**Comparing work function and density of states near the Fermi level across films with (111) faces**

For 9 films with (111) faces, we compute the work function and density of states near the Fermi level with WC, using Quantum ESPRESSO, and collect the results in the table below. The calculations use crystal structures that we relax beforehand with PBEsol.

| crystal | crystal structure | film | work function (eV) | DOS within 0.2 eV of the Fermi level (states/eV per atom) |
|---|---|---|---|---|
| AgPd(111) | – | 9 Å, Pd at the surface | 5.3 | 0.5 |
| Cd3Pd(111) | – | 7 Å, Cd at the surface | 4.4 | 0.4 |
| Al3Rh(111) | Cu3Au type | 4.4 Å | 4.7 | 0.4 |
| Pd(111) | fcc | 17.9 Å | 5.4 | 2.2 |
| Fe3Ni(111) | Cu3Au type | 8.0 Å | 5.0 | 1.1 |
| NiSi2(111) | fluorite | 18.7 Å | 4.6 | 0.3 |
| W(111) | bcc | 14.6 Å | 4.3 | 0.4 |
| Ag(111) | – | 9 Å, Ag at the surface | 4.6 | 0.3 |
| Ni2Ag3Pt3(111) | – | 9 Å, Pt at the surface | 5.6 | 1.2 |

As a rule, the table shows a higher density of states near the Fermi level for crystals whose work function is larger. NiSi2(111) does not follow this trend. Its work function is larger than that of W(111) (4.6 eV against 4.3 eV), but its density of states near the Fermi level is lower (0.3 states/eV per atom against 0.4 states/eV per atom). At 5.6 eV, the work function of Ni2Ag3Pt3(111) is the largest work function in the table. The smallest work function belongs to W(111), with 4.3 eV.